# Crystals of space group C2/m that contain oxygen: net spin moment per atom and band gap on the k-point mesh

The table below lists the net spin moment per atom and band gap on the k-point mesh of 9 crystals of space group C2/m that contain oxygen, calculated with r2SCAN in VASP 6.6.1. All structures had been relaxed with PBE+U before these calculations were made. Gaps under 0.1 eV are given as zero.

\begin{tabular}{lrr}
\hline
crystal & net moment per atom (μB) & gap on the k-point mesh (eV) \\
\hline
RbVS2O8 & 0.00 & 0.8 \\
Mg3Mn3CrO8 & 0.09 & 0.0 \\
Cr7BiO12 & 1.05 & 0.0 \\
SrMn2NiO6 & 0.80 & 0.0 \\
Na2Co2SeO6 & 0.00 & 0.0 \\
Ti2Fe2O7 & 0.00 & 1.7 \\
Sr5Cr3Ni2O14 & 0.17 & 0.1 \\
V2Ag3SbO6 & 0.00 & 0.0 \\
Zn2Cr3CoO8 & 0.21 & 1.4 \\
\hline
\end{tabular}

Plotting the band gap on the k-point mesh against the net spin moment per atom for these entries gives no recognizable trend.